Computed Young's modulus, elastic constant C12 and birefringence for selected crystals that contain fluorine

We calculated the Young's modulus, elastic constant C12 and birefringence for 6 crystals that contain fluorine with PBE+D3(BJ) in the unnamed code. The results are given in the table.

| crystal | Young's modulus (GPa) | C12 (GPa) | birefringence, extraordinary less ordinary index |
|---|---|---|---|
| Sc2Br3F3 (R3) | 21.2 | 35 | -0.301 |
| TaF5 (I4/m) | 38.4 | 6 | -0.004 |
| NbF5 (I4/m) | 36.0 | 6 | 0.001 |
| BiF5 (I4/m) | 32.0 | 6 | 0.059 |
| PF5 (I4/m) | 22.8 | 7 | 0.089 |
| AsF5 (I4/m) | 25.3 | 6 | 0.092 |

Reading down the column, we found the highest Young's modulus for TaF5 (38.4 GPa) and the lowest Young's modulus for Sc2Br3F3 (21.2 GPa). The table showed a tendency for the elastic constant C12 to be lower in crystals whose Young's modulus was higher.